## Calculation results for crystals that contain titanium, bulk modulus and longitudinal speed of sound

Calculations with PBE in GPAW gave the bulk modulus and longitudinal speed of sound of 20 crystals that contain titanium. These values are collected in the table.

| crystal | structure | bulk modulus (GPa) | longitudinal speed of sound (km/s) |
|---|---|---|---|
| TiSnO4 | P-42_1m | 190 | 7.6 |
| LaTiBiO6 | P312 | 120 | 5.4 |
| Ba2ZrTiO6 | P4mm | 135 | 6.5 |
| Ti3Ag | Cu3Au type | 115 | 5.0 |
| Ba2TiPbO6 | P4mm | 107 | 5.3 |
| TiTaRu2 | Heusler | 234 | 5.3 |
| K2TiF6 | P-3m1 | 28 | 3.9 |
| SrTi2SnO6 | Fm-3m | 173 | 7.5 |
| Sr2TiPbO6 | P4mm | 85 | 4.9 |
| Ti2BrN | P-6m2 | 128 | 6.5 |
| Ti3TlN | Pm-3m | 154 | 5.0 |
| Ti2N2O | Cmc2_1 | 99 | 7.0 |
| TiTl2F6 | P-3m1 | 24 | 2.3 |
| HfTiS4 | Pc | 90 | 5.3 |
| TiNbRu2 | Heusler | 225 | 5.8 |
| La2TiPbO6 | R-3 | 93 | 4.7 |
| TiMo2B6 | R-3m | 281 | 9.0 |
| TiCo | CsCl type | 171 | 6.3 |
| TiNbP2 | Imm2 | 160 | 7.2 |
| TiGeO3 | cubic perovskite | 182 | 7.8 |

Crystals with a higher longitudinal speed of sound mostly have a higher bulk modulus as well. Check Ti2N2O and TiTaRu2 for yourself. Ti2N2O has the higher longitudinal speed of sound (7.0 km/s, against 5.3 km/s for TiTaRu2), yet its bulk modulus (99 GPa) is lower than that of TiTaRu2 (234 GPa). With 5.4 km/s and 5.3 km/s, the longitudinal speed of sound of LaTiBiO6 and TiTaRu2 is nearly the same. The bulk modulus of LaTiBiO6 is 120 GPa, that of TiTaRu2 is 234 GPa. TiMo2B6 has the highest bulk modulus in the table, at 281 GPa. TiTl2F6 has the lowest, at 24 GPa.